# Calculated volume per atom and shear modulus for crystals of space group P1

The table lists the volume per atom and shear modulus of 17 crystals of space group P1, calculated with PET-OMAD-S in UPET.

\begin{tabular}{lrr}
\hline
crystal & volume per atom (Å³) & shear modulus (GPa) \\
\hline
YSc2AlN4 & 11.38 & 115.1 \\
Al2CdTe2Se2 & 28.31 & 18.4 \\
Si4SnC & 17.96 & 53.1 \\
Si22GeSn & 20.62 & 46.7 \\
Mg2ZnCdTe4 & 32.18 & 13.6 \\
YAlGaN3 & 12.72 & 67.7 \\
Mg4ZrSi2SnN8 & 12.16 & 70.3 \\
Cs8Mg4SbAs3I4 & 42.77 & 4.5 \\
Ga2CuAgSe4 & 23.10 & 18.9 \\
Si10Ge5Sn & 21.53 & 43.4 \\
Cs8Mg4Sb3AsI4 & 44.59 & 4.2 \\
AlGa3InN5 & 11.93 & 85.7 \\
ZnHg2SeS2 & 24.11 & 19.3 \\
Ta2NbW3C5 & 11.19 & 169.0 \\
Mg3ZnSi4N8 & 10.57 & 104.0 \\
Nb8As7P & 17.00 & 77.4 \\
Mg4HfSi2SnN8 & 12.12 & 72.1 \\
\hline
\end{tabular}

The shear modulus of Ta2NbW3C5, 169.0 GPa, is the highest shear modulus in the set. At the other end lies Cs8Mg4Sb3AsI4, with 4.2 GPa. For the majority of entries, a larger volume per atom is accompanied by a lower shear modulus. Nb8As7P and Mg4ZrSi2SnN8 depart from this tendency. Nb8As7P has the larger volume per atom (17.00 Å³ against 12.16 Å³), yet its shear modulus (77.4 GPa) is higher than that of Mg4ZrSi2SnN8 (70.3 GPa).